**Crystals that contain lutetium: density, mean nearest-neighbour distance and band gap**

For 8 crystals that contain lutetium I ran RPBE calculations in SIESTA to get the density, mean nearest-neighbour distance and band gap. The values are in the table. RPBE tends to give band gaps smaller than the measured values.

<table>
<tr><th>crystal</th><th>structure</th><th>density (g/cm³)</th><th>mean nearest-neighbour distance (Å)</th><th>band gap (eV)</th></tr>
<tr><td>LuNi2B2C</td><td>I4/mmm</td><td>8.28</td><td>1.8672</td><td>0.000</td></tr>
<tr><td>Lu2HfSiO7</td><td>Cm</td><td>6.84</td><td>1.8690</td><td>4.606</td></tr>
<tr><td>NaLuO2</td><td>I4_1/amd</td><td>6.97</td><td>2.2820</td><td>3.778</td></tr>
<tr><td>LuClO</td><td>P4/nmm</td><td>6.17</td><td>2.4963</td><td>4.716</td></tr>
<tr><td>LaLuCl2O2</td><td>Imma</td><td>5.96</td><td>2.5575</td><td>4.556</td></tr>
<tr><td>Lu2ScZn9</td><td>P-3m1</td><td>7.46</td><td>2.9230</td><td>0.000</td></tr>
<tr><td>Lu2ScGa9</td><td>P-3m1</td><td>7.35</td><td>2.9821</td><td>0.000</td></tr>
<tr><td>Lu2ScTl9</td><td>P-3m1</td><td>11.02</td><td>3.3860</td><td>0.000</td></tr>
</table>

Crystals with a larger band gap mostly have a lower density, though not in every case. One exception is Lu2HfSiO7: its band gap is larger than that of LaLuCl2O2 (4.606 eV against 4.556 eV), yet its density is higher (6.84 g/cm³ against 5.96 g/cm³). Mean band gap: 4.414 eV over the 4 crystals that contain oxygen, 0.000 eV over all others.